The volume per atom and density of crystals of space group P4/mmm

For 11 crystals of space group P4/mmm we have calculated the volume per atom and density with PBE, using the unnamed code, and the results are collected in the following table. Unlike the other columns, the mean atomic mass is not calculated but simply read off from the formula.

```json
[
  {"crystal": "BAs3", "mean atomic mass (u)": 58.89, "volume per atom (Å³)": 16.4, "density (g/cm³)": 6.0},
  {"crystal": "RbHg", "mean atomic mass (u)": 143.03, "volume per atom (Å³)": 68.0, "density (g/cm³)": 3.5},
  {"crystal": "Cu5Sn", "mean atomic mass (u)": 72.74, "volume per atom (Å³)": 14.1, "density (g/cm³)": 8.6},
  {"crystal": "ScGa3P2", "mean atomic mass (u)": 52.68, "volume per atom (Å³)": 23.2, "density (g/cm³)": 3.8},
  {"crystal": "GaSbTe4", "mean atomic mass (u)": 116.98, "volume per atom (Å³)": 62.5, "density (g/cm³)": 3.1},
  {"crystal": "ZrAl5N6", "mean atomic mass (u)": 25.85, "volume per atom (Å³)": 9.3, "density (g/cm³)": 4.6},
  {"crystal": "Mg5NiS6", "mean atomic mass (u)": 31.05, "volume per atom (Å³)": 17.1, "density (g/cm³)": 3.0},
  {"crystal": "SrTaO2", "mean atomic mass (u)": 75.14, "volume per atom (Å³)": 14.8, "density (g/cm³)": 8.4},
  {"crystal": "SrPtB2", "mean atomic mass (u)": 76.08, "volume per atom (Å³)": 16.1, "density (g/cm³)": 7.8},
  {"crystal": "ZnCd2Te3", "mean atomic mass (u)": 112.17, "volume per atom (Å³)": 32.7, "density (g/cm³)": 5.7},
  {"crystal": "La", "mean atomic mass (u)": 138.91, "volume per atom (Å³)": 36.5, "density (g/cm³)": 6.3}
]
```

In most cases, a crystal with a higher mean atomic mass also has a larger volume per atom, though this should be read as a tendency rather than a strict rule. Cu5Sn is one case that doesn't fit. Its mean atomic mass of 72.74 u is higher than the 31.05 u of Mg5NiS6. Its volume per atom of 14.1 Å³ is smaller than the 17.1 Å³ of Mg5NiS6. The crystals SrTaO2 and ScGa3P2 also go against the tendency. With 75.14 u against 52.68 u, SrTaO2 has the higher mean atomic mass of the two, but its volume per atom (14.8 Å³) is smaller than the 23.2 Å³ of ScGa3P2. The volume per atom ranges from 9.3 Å³ for ZrAl5N6 up to 68.0 Å³ for RbHg.